The table lists 17 crystals that contain aluminium together with their volume per atom and bulk modulus, as calculated with MACE-MPA-0 in MACE 0.3.16.

<table>
<tr><th>crystal</th><th>volume per atom (Å³)</th><th>bulk modulus (GPa)</th></tr>
<tr><td>Al9Ni (P-6m2)</td><td>15.69</td><td>81</td></tr>
<tr><td>AlGa2InSb4 (R3m)</td><td>31.33</td><td>47</td></tr>
<tr><td>TiTaAl9W (Fmm2)</td><td>15.02</td><td>154</td></tr>
<tr><td>AlRhIr (P3m1)</td><td>14.11</td><td>222</td></tr>
<tr><td>HfNbAl4C6 (C2/m)</td><td>10.85</td><td>171</td></tr>
<tr><td>TiAl2Ru3 (P4/mmm)</td><td>13.92</td><td>204</td></tr>
<tr><td>ScAl3Ga2B2N8 (Cm)</td><td>9.94</td><td>194</td></tr>
<tr><td>AlBSbAs (Pm)</td><td>20.93</td><td>75</td></tr>
<tr><td>Ti4TaAl9Mo2 (Pmmm)</td><td>15.75</td><td>158</td></tr>
<tr><td>ScAlGaBN4 (Aem2)</td><td>10.21</td><td>184</td></tr>
<tr><td>Al2Ru (P4/mmm)</td><td>16.78</td><td>127</td></tr>
<tr><td>ScAl3Cd2O8 (R-3m)</td><td>11.38</td><td>160</td></tr>
<tr><td>AlGa2In3N6 (Cm)</td><td>13.56</td><td>126</td></tr>
<tr><td>Hf4NbAlC6 (C2)</td><td>12.07</td><td>254</td></tr>
<tr><td>AlGaIn4N6 (Cm)</td><td>14.25</td><td>128</td></tr>
<tr><td>NbAlC2 (P4/mmm)</td><td>10.98</td><td>220</td></tr>
<tr><td>ScAlIn4N6 (Cm)</td><td>14.81</td><td>121</td></tr>
</table>

On the whole, the volume per atom goes down as the bulk modulus goes up, although some crystals may not fit the trend. The trend does not hold for AlRhIr compared with HfNbAl4C6. With 222 GPa against 171 GPa, AlRhIr has the higher bulk modulus, but its volume per atom of 14.11 Å³ is larger than that of HfNbAl4C6, which is 10.85 Å³. Averaged over the 3 crystals that contain niobium, the bulk modulus is 215 GPa. The other crystals average 142 GPa. Not every crystal in this list is known to be makeable, and calculations like these cannot tell us. Some exist only on paper.